**Mean nearest-neighbour distance and density for a set of crystals of two elements**

The following table gives the calculated mean nearest-neighbour distance and density for each of 11 crystals of two elements. All values were obtained with PET-OMat-S in UPET.

\begin{tabular}{lrr}
\hline
crystal & mean nearest-neighbour distance (Å) & density (g/cm³) \\
\hline
ThRh2 (P6\_3/mmc) & 2.8155 & 12.6 \\
HfAl (P4/mmm) & 2.9756 & 9.1 \\
TaFe (Cmmm) & 2.5633 & 13.5 \\
AlCd (R-3m) & 2.9497 & 5.8 \\
Sr3As4 (Fdd2) & 2.8024 & 4.5 \\
Na2S (P6\_3/mmc) & 2.8499 & 2.1 \\
Ti3C2 (R3m) & 2.0984 & 4.6 \\
AlAs (P4\_2/mnm) & 2.4660 & 3.4 \\
Li2Sn5 (P4/mbm) & 3.0548 & 6.0 \\
Ir2W (cubic Laves) & 2.7001 & 20.0 \\
Al2Mo (P4/mmm) & 2.6676 & 4.3 \\
\hline
\end{tabular}

Among these crystals, Li2Sn5 has the largest mean nearest-neighbour distance and Ti3C2 the smallest. In this table, the density and the mean nearest-neighbour distance show no clear relation to each other.